Table of band gap and electron affinity for films that contain aluminium

The table lists the band gap and electron affinity of 11 films that contain aluminium, calculated with PBEsol in Quantum ESPRESSO 7.5.

| crystal | crystal structure | film | band gap (eV) | electron affinity (eV) |
|---|---|---|---|---|
| Al2Si2O7(001) | – | 9 Å, Al at the surface | 4.761 | 2.214 |
| YAlO3(100) | Pnma | 5.3 Å | 3.286 | 2.516 |
| Al5GaN6(10-10) | P31m | 14.1 Å | 2.957 | 2.946 |
| Sc5Al3In2N10(11-20) | – | 8 Å, In at the surface | 0.263 | 3.435 |
| Al2O3(11-20) | R-3 | 9.6 Å | 3.699 | 3.643 |
| ScAl2GaO6(10-10) | P-3m1 | 10.9 Å | 2.425 | 3.674 |
| AlGaIn3As5(11-20) | R3m | 4.2 Å | 1.572 | 3.683 |
| Al2In3As4N(010) | R3m | 4.0 Å | 1.640 | 3.780 |
| GaAlP2(010) | Pmc2_1 | 13.3 Å | 1.523 | 3.910 |
| Al2BP3(100) | I-4m2 | 3.6 Å | 1.313 | 3.981 |
| Al3GaInP5(11-20) | R3m | 7.8 Å | 1.252 | 4.331 |

Crystals with a larger band gap mostly have a smaller electron affinity, though not without exception. Compare Al2In3As4N(010) and Sc5Al3In2N10(11-20): the band gap is 1.640 eV for Al2In3As4N(010) and 0.263 eV for Sc5Al3In2N10(11-20), yet the electron affinity of Al2In3As4N(010), 3.780 eV, is larger than that of Sc5Al3In2N10(11-20), 3.435 eV. The 4 crystals that contain oxygen have a mean band gap of 3.543 eV, the others a mean of 1.503 eV.